Here we have 10 point defects in crystals that contain nitrogen, and the table gives their maximum atomic spin moment and gap between filled and empty levels as we calculate them with B3LYP in VASP. We don't relax the structures in these runs. That step uses PBEsol, a different method, and happens first.

\begin{tabular}{lrrrr}
\hline
crystal & crystal structure & defect & max. spin moment of an atom (μB) & gap between filled and empty levels (eV) \\
\hline
ScIn3N4 & P3m1 & C-doped, cell of 32 atoms & 0.373 & 0.0 \\
GaAl3N4 & P3m1 & C-doped, +3\% biaxial strain in the (0001) plane, cell of 32 atoms & 0.289 & 0.0 \\
Y2Sc2AlN5 & R3m & Y vacancy (site 2 of 2), cell of 29 atoms & 0.195 & 0.0 \\
LiMgN & Pnma & Mg vacancy, cell of 23 atoms & 0.346 & 0.0 \\
GaAlN2 & P3m1 & C-doped, cell of 36 atoms & 0.262 & 0.0 \\
Si2GeN4 & Pm & Ge vacancy (site 1 of 2), cell of 27 atoms & 0.794 & 0.6 \\
Al2Ga2InN5 & R3m & Ga vacancy (site 2 of 2), cell of 29 atoms & 0.519 & 0.8 \\
Sr3GaN3 & P6\_3/m & Sr vacancy, cell of 27 atoms & 0.369 & 0.8 \\
AlIn5N6 & P3m1 & In vacancy (site 2 of 5), cell of 35 atoms & 0.540 & 1.1 \\
Ge3N4 & P6\_3/m & C-doped, cell of 42 atoms & 0.409 & 2.7 \\
\hline
\end{tabular}

Maximum atomic spin moment and gap between filled and empty levels tend to move together here: a larger maximum atomic spin moment usually comes with a larger gap between filled and empty levels. One exception shows up with the Ge vacancy in Si2GeN4 and C-doped Ge3N4: the Ge vacancy in Si2GeN4 has the larger maximum atomic spin moment (0.794 μB against 0.409 μB), and still its gap between filled and empty levels is smaller, 0.6 eV against 2.7 eV.